Crystals that contain lanthanum: degree of spin polarisation near the Fermi level and density of states near the Fermi level

For 9 crystals that contain lanthanum, the degree of spin polarisation near the Fermi level and density of states near the Fermi level below were calculated with LDA in Quantum ESPRESSO.

```
crystal     structure  degree of spin polarisation (%)  DOS within 0.2 eV of the Fermi level (states/eV per atom)
La2TiVO6        Fm-3m                            19.49                                                      0.452
La2MnFeO6       Fm-3m                            55.09                                                      0.413
La2ScFeSe6     P4/mmm                            71.27                                                      0.720
La2ScV           Pmm2                             6.45                                                      1.308
La2CoRuO6       Fm-3m                            52.16                                                      0.543
La2ScFeO6      P4/mmm                            78.68                                                      0.368
La2AlFeO6       Fm-3m                            99.97                                                      0.432
La2TiMnO6       Fm-3m                            96.34                                                      0.289
LiLaVAs2         Pmmm                            15.02                                                      0.661
```

The density of states near the Fermi level tends to be lower where the degree of spin polarisation near the Fermi level is higher. Compare La2ScFeSe6 and La2TiVO6: the degree of spin polarisation near the Fermi level is 71.27 % against 19.49 %, the density of states near the Fermi level 0.720 states/eV per atom against 0.452 states/eV per atom, so La2ScFeSe6 combines a higher degree of spin polarisation near the Fermi level with a density of states near the Fermi level that is higher. The 3 crystals that contain vanadium have a mean degree of spin polarisation near the Fermi level of 13.65 %, the others one of 75.59 %.